Surface energy, minimum direct gap and electron affinity of films with (100) faces

Calculations with PBEsol, run in VASP, supplied the surface energy, minimum direct gap and electron affinity of the 13 films with (100) faces collected in the table below.

| crystal | crystal structure | film | surface energy (J/m²) | minimum direct gap (eV) | electron affinity (eV) |
|---|---|---|---|---|---|
| In3As2N(100) | I-4m2 | 4.1 Å | 0.474 | 0.2 | 4.436 |
| Cs5Sr2Sb3(100) | I4/mmm | 11.7 Å | 0.273 | 0.4 | 1.930 |
| Si3GeC2(100) | C2 | 9.9 Å | 1.470 | 0.5 | 4.727 |
| BaZnAsF(100) | P4/nmm | 4.2 Å | 0.636 | 1.1 | 2.881 |
| Al2Ga2InAs5(100) | I-4m2 | 4.1 Å | 0.572 | 1.3 | 3.848 |
| SnSiO4(100) | Pmn2_1 | 5.9 Å | 0.964 | 1.4 | 6.148 |
| AlB2N3(100) | I-4m2 | 8.1 Å | 2.229 | 1.4 | 3.947 |
| MgZn2O3(100) | Cmc2_1 | 9.7 Å | 1.088 | 1.9 | 4.538 |
| Al5As3P2(100) | Imm2 | 4.0 Å | 0.721 | 2.0 | 3.795 |
| TiO2(100) | Pbcn | 9.1 Å | 1.317 | 2.4 | 5.372 |
| CsPbBr3(100) | I4/mcm | 8.1 Å | 0.118 | 2.5 | 3.502 |
| TeO2(100) | P4_32_12 | 9.6 Å | 0.482 | 2.8 | 3.028 |
| ZrHfO4(100) | P2_1 | 15.1 Å | 1.896 | 3.5 | 3.635 |

The minimum direct gap spans a range from 0.2 eV for In3As2N(100) up to 3.5 eV for ZrHfO4(100). In this set of crystals, the minimum direct gap does not appear to depend in any clear way on the surface energy.